For 11 films with (100) faces, the electron affinity and band gap given here were calculated with HSE06@PBE, using GPAW. All structures used here had first been relaxed with PBEsol.

| crystal | crystal structure | film | electron affinity (eV) | band gap (eV) |
|---|---|---|---|---|
| CsHF2(100) | I4/mcm | 6.1 Å | 0.98 | 8.4 |
| K2MgCl4(100) | I4/mmm | 4.9 Å | 1.47 | 6.0 |
| Ta2O5(100) | Pmmn | 9.6 Å | 3.11 | 4.2 |
| GaAlN2(100) | Pmn2_1 | 6.3 Å | 3.16 | 3.6 |
| HfO2(100) | Pca2_1 | 10.5 Å | 1.53 | 3.6 |
| LiGaS2(100) | Pmn2_1 | 5.7 Å | 3.63 | 3.3 |
| Ga3AsP2(100) | Imm2 | 3.9 Å | 3.45 | 2.4 |
| Ga3As2P(100) | Imm2 | 3.9 Å | 3.42 | 2.3 |
| Si5Ge(100) | I-4m2 | 7.7 Å, H-capped | 3.19 | 1.9 |
| Ga2AsP(100) | P-4m2 | 17.7 Å | 3.87 | 1.6 |
| ZnPbPF(100) | P4/nmm | 5.9 Å | 3.87 | 1.4 |

For the 4 crystals in the table that contain phosphorus, the mean electron affinity comes to 3.65 eV. The remaining crystals have a mean of 2.44 eV. Where the band gap is larger, the electron affinity is mostly smaller. For LiGaS2(100) (band gap 3.3 eV, electron affinity 3.63 eV) and Si5Ge(100) (band gap 1.9 eV, electron affinity 3.19 eV), the tendency fails: the larger band gap belongs to LiGaS2(100), yet its electron affinity is larger.